## Computed elastic constant C44 and mean nearest-neighbour distance, crystals of space group P4/mmm that contain fluorine

The table gives elastic constant C44 and mean nearest-neighbour distance for 8 crystals of space group P4/mmm that contain fluorine, calculated with PBEsol in the unnamed plane-wave code.

```
crystal   C44 (GPa)  mean nearest-neighbour distance (Å)
TiSF2          34.7                                 2.03
ZrSF2          21.6                                 2.17
K2MnCoF6       26.1                                 2.20
YInF6          11.0                                 2.10
SnSF2          19.2                                 2.17
HfSF2          24.6                                 2.15
BaYSe2F        19.2                                 2.67
SrCaF4         29.7                                 2.40
```

Of the crystals listed, BaYSe2F has the largest mean nearest-neighbour distance (2.67 Å). The smallest belongs to TiSF2 (2.03 Å). No clear pattern links the elastic constant C44 to the mean nearest-neighbour distance among these crystals. In the series TiSF2 2.03 Å, ZrSF2 2.17 Å, HfSF2 2.15 Å, one element moves down a group, but the mean nearest-neighbour distance does not change in one direction throughout.